## Effective hole mass, effective electron mass and band gap for a set of crystals that contain indium

For 12 crystals that contain indium, the effective hole mass, effective electron mass and band gap were calculated with TASK using GPAW 26.7.0. The values are given below. All structures were relaxed with r2SCAN before these calculations were carried out. No calculation is needed for the mean atomic mass, which is fixed by the formula of each crystal.

| crystal | structure | mean atomic mass (u) | hole mass (mₑ) | electron mass (mₑ) | band gap (eV) |
|---|---|---|---|---|---|
| In2CdSnAs4 | I-42m | 95.06 | 0.083 | 0.03 | 0.47 |
| In4SbP3 | P-43m | 84.25 | 0.158 | 0.09 | 0.94 |
| In2BN3 | P6_3mc | 47.08 | 0.320 | 0.14 | 1.07 |
| Al2GaInSb4 | P-4m2 | 90.69 | 0.166 | 0.14 | 1.21 |
| YSc2InN4 | P4mm | 43.71 | 0.429 | 0.35 | 1.25 |
| YGaIn2N4 | Pm | 55.54 | 1.922 | 0.17 | 1.54 |
| AlIn2As2P | Imm2 | 72.91 | 0.235 | 0.12 | 1.77 |
| InP | wurtzite | 72.90 | 0.277 | 0.12 | 1.85 |
| ScInN2 | P-4m2 | 46.95 | 1.202 | 0.30 | 2.16 |
| InAsS4 | I-4 | 53.00 | 1.034 | 1.01 | 2.73 |
| InCl | rock salt | 75.13 | 0.407 | 0.36 | 2.78 |
| Mg2InAgS4 | I-42m | 49.94 | 0.794 | 0.32 | 3.19 |

The largest band gap in the table is found for Mg2InAgS4 (3.19 eV), and the smallest band gap for In2CdSnAs4 (0.47 eV). Where a crystal has a larger effective electron mass than another, its band gap is in most cases larger as well. An exception is found for YSc2InN4 and InP: YSc2InN4 has the larger effective electron mass of the two (0.35 mₑ against 0.12 mₑ), yet its band gap is smaller (1.25 eV against 1.85 eV). This is also observed for In2BN3 and AlIn2As2P. Here, In2BN3 is found to have the larger effective electron mass of the two (0.14 mₑ, against 0.12 mₑ for AlIn2As2P), but a band gap of 1.07 eV, which is smaller than the 1.77 eV of AlIn2As2P.